Elastic constant C12, entropy at 298 K, lattice parameter a and formation energy across a set of crystals with the half-Heusler structure

The table below collects the elastic constant C12, entropy at 298 K, lattice parameter a and formation energy of 9 crystals with the half-Heusler structure, all of them calculated with PBEsol in VASP.

```
crystal,C12 (GPa),entropy at 298 K (J/(K·mol of atoms)),a (Å),formation energy (eV/atom)
InAgAu,86.21,49,6.368,-0.061
YAuPb,59.66,44,6.736,-0.738
CaAuAs,56.33,42,6.488,-0.724
LuNiBi,49.66,39,6.311,-0.663
MgAgAs,73.32,39,6.197,-0.232
ScAuSn,77.60,37,6.420,-0.828
MgCuSn,47.22,35,6.156,-0.204
LiCdP,36.69,29,6.044,-0.468
TiPtSi,147.24,26,5.839,-0.989
```

The entropies at 298 K range from 26 J/(K·mol of atoms) for TiPtSi up to 49 J/(K·mol of atoms) for InAgAu. Comparing the entropy at 298 K with the lattice parameter a, one finds that the two mostly rise together, a higher entropy at 298 K going with a larger lattice parameter a in most of the table.

Compare InAgAu and CaAuAs. Although the entropy at 298 K of InAgAu is higher (49 J/(K·mol of atoms) against 42 J/(K·mol of atoms)), its lattice parameter a (6.368 Å) is smaller than the 6.488 Å of CaAuAs. Averaged over the 4 crystals that contain gold, the entropy at 298 K comes to 43 J/(K·mol of atoms), compared with 34 J/(K·mol of atoms) for the remainder.